# On the density of states near the Fermi level and Fermi velocity of crystals of three elements

For 20 crystals of three elements I calculated the density of states near the Fermi level and Fermi velocity with optB86b-vdW, using VASP 6.6.1, and the following table sets out the results. For the structures I relied on a prior relaxation with PBEsol, a separate method from the one behind these numbers. Unlike the other values, the mean atomic mass follows from the chemical formula and not from the calculations.

```json
[
  {"crystal": "TaNbP2", "structure": "Pmm2", "DOS within 0.2 eV of the Fermi level (states/eV per atom)": 0.18, "mean Fermi velocity (×10⁵ m/s)": 3.42, "mean atomic mass (u)": 83.95},
  {"crystal": "LiAg2Sn", "structure": "Heusler", "DOS within 0.2 eV of the Fermi level (states/eV per atom)": 0.23, "mean Fermi velocity (×10⁵ m/s)": 12.23, "mean atomic mass (u)": 85.35},
  {"crystal": "WSiC2", "structure": "P3m1", "DOS within 0.2 eV of the Fermi level (states/eV per atom)": 0.27, "mean Fermi velocity (×10⁵ m/s)": 4.55, "mean atomic mass (u)": 58.99},
  {"crystal": "CdSnTe2", "structure": "R-3m", "DOS within 0.2 eV of the Fermi level (states/eV per atom)": 0.27, "mean Fermi velocity (×10⁵ m/s)": 6.28, "mean atomic mass (u)": 121.58},
  {"crystal": "In2CuAg", "structure": "Pmmm", "DOS within 0.2 eV of the Fermi level (states/eV per atom)": 0.30, "mean Fermi velocity (×10⁵ m/s)": 10.51, "mean atomic mass (u)": 100.26},
  {"crystal": "Zn2TeSe", "structure": "R-3m", "DOS within 0.2 eV of the Fermi level (states/eV per atom)": 0.32, "mean Fermi velocity (×10⁵ m/s)": 6.24, "mean atomic mass (u)": 84.33},
  {"crystal": "CuAuSn2", "structure": "P-3m1", "DOS within 0.2 eV of the Fermi level (states/eV per atom)": 0.33, "mean Fermi velocity (×10⁵ m/s)": 11.48, "mean atomic mass (u)": 124.48},
  {"crystal": "LaPt2Si", "structure": "R-3m", "DOS within 0.2 eV of the Fermi level (states/eV per atom)": 0.45, "mean Fermi velocity (×10⁵ m/s)": 6.19, "mean atomic mass (u)": 139.29},
  {"crystal": "NaTiO2", "structure": "R-3m", "DOS within 0.2 eV of the Fermi level (states/eV per atom)": 0.49, "mean Fermi velocity (×10⁵ m/s)": 3.14, "mean atomic mass (u)": 25.71},
  {"crystal": "TiCrC2", "structure": "R-3m", "DOS within 0.2 eV of the Fermi level (states/eV per atom)": 0.50, "mean Fermi velocity (×10⁵ m/s)": 2.82, "mean atomic mass (u)": 30.97},
  {"crystal": "LaPd2Si", "structure": "R-3m", "DOS within 0.2 eV of the Fermi level (states/eV per atom)": 0.52, "mean Fermi velocity (×10⁵ m/s)": 5.71, "mean atomic mass (u)": 94.96},
  {"crystal": "HfTiC", "structure": "R3m", "DOS within 0.2 eV of the Fermi level (states/eV per atom)": 0.59, "mean Fermi velocity (×10⁵ m/s)": 3.21, "mean atomic mass (u)": 79.46},
  {"crystal": "TiInRu2", "structure": "P4/mmm", "DOS within 0.2 eV of the Fermi level (states/eV per atom)": 0.71, "mean Fermi velocity (×10⁵ m/s)": 3.12, "mean atomic mass (u)": 91.21},
  {"crystal": "LaCo2Si", "structure": "R-3m", "DOS within 0.2 eV of the Fermi level (states/eV per atom)": 0.84, "mean Fermi velocity (×10⁵ m/s)": 2.42, "mean atomic mass (u)": 71.22},
  {"crystal": "FeNiTe2", "structure": "P-3m1", "DOS within 0.2 eV of the Fermi level (states/eV per atom)": 0.94, "mean Fermi velocity (×10⁵ m/s)": 3.04, "mean atomic mass (u)": 92.43},
  {"crystal": "TiIrRu2", "structure": "P4/mmm", "DOS within 0.2 eV of the Fermi level (states/eV per atom)": 1.11, "mean Fermi velocity (×10⁵ m/s)": 3.44, "mean atomic mass (u)": 110.56},
  {"crystal": "ZrTiCu2", "structure": "Amm2", "DOS within 0.2 eV of the Fermi level (states/eV per atom)": 1.18, "mean Fermi velocity (×10⁵ m/s)": 1.88, "mean atomic mass (u)": 66.55},
  {"crystal": "CuAgRu2", "structure": "Pmmm", "DOS within 0.2 eV of the Fermi level (states/eV per atom)": 1.26, "mean Fermi velocity (×10⁵ m/s)": 3.27, "mean atomic mass (u)": 93.39},
  {"crystal": "CoMoSi", "structure": "half-Heusler", "DOS within 0.2 eV of the Fermi level (states/eV per atom)": 1.35, "mean Fermi velocity (×10⁵ m/s)": 1.85, "mean atomic mass (u)": 60.99},
  {"crystal": "NiCuRu", "structure": "Imm2", "DOS within 0.2 eV of the Fermi level (states/eV per atom)": 1.48, "mean Fermi velocity (×10⁵ m/s)": 2.06, "mean atomic mass (u)": 74.44}
]
```

On the whole, crystals with a higher Fermi velocity have a lower density of states near the Fermi level, though the rule is not strict. Compare CuAuSn2 and TaNbP2. The Fermi velocity is 11.48 ×10⁵ m/s for CuAuSn2 and 3.42 ×10⁵ m/s for TaNbP2, the density of states near the Fermi level 0.33 states/eV per atom and 0.18 states/eV per atom. Here the crystal with the higher Fermi velocity has the higher density of states near the Fermi level, contrary to the trend.

If I average the density of states near the Fermi level over the 4 crystals that contain ruthenium, I get 1.14 states/eV per atom. For the rest the mean is 0.55 states/eV per atom. A near match in Fermi velocity, 3.21 ×10⁵ m/s for HfTiC and 3.27 ×10⁵ m/s for CuAgRu2, does not carry over to the density of states near the Fermi level, which is 0.59 states/eV per atom and 1.26 states/eV per atom. Of the crystals in the table, NiCuRu has the highest density of states near the Fermi level (1.48 states/eV per atom) and TaNbP2 the lowest (0.18 states/eV per atom).